# Density and mean nearest-neighbour distance, crystals of space group P4/mmm

15 crystals of space group P4/mmm with their density and mean nearest-neighbour distance, calculated with PBEsol in VASP.

\begin{tabular}{lrr}
\hline
crystal & density (g/cm³) & mean nearest-neighbour distance (Å) \\
\hline
Sc2SN & 3.975 & 2.4202 \\
NaLaSn2S6 & 4.043 & 2.6816 \\
Sc6ZnInC2 & 4.365 & 2.4253 \\
BaSrLi2Br6 & 4.590 & 2.7360 \\
BaZr2PbS6 & 4.895 & 2.6783 \\
Ca2ZrTaO6 & 5.633 & 2.1716 \\
Ba2ScNbO6 & 6.123 & 2.1613 \\
CsGaRu2O6 & 6.429 & 1.9599 \\
MgZnCd2O4 & 6.773 & 2.2624 \\
BaZrFe2O6 & 6.798 & 2.0176 \\
GeSnPb2Se4 & 7.240 & 2.9780 \\
Al3Cu2Ir & 8.464 & 2.5665 \\
ZrHfRu4Si4 & 8.572 & 2.4774 \\
InAuAs2 & 9.463 & 2.6983 \\
Cu3Ru & 10.120 & 2.5318 \\
\hline
\end{tabular}

Of all entries, Cu3Ru has the highest density and Sc2SN the lowest density, with 10.120 g/cm³ and 3.975 g/cm³. Between mean nearest-neighbour distance and density there is no clear trend in these data.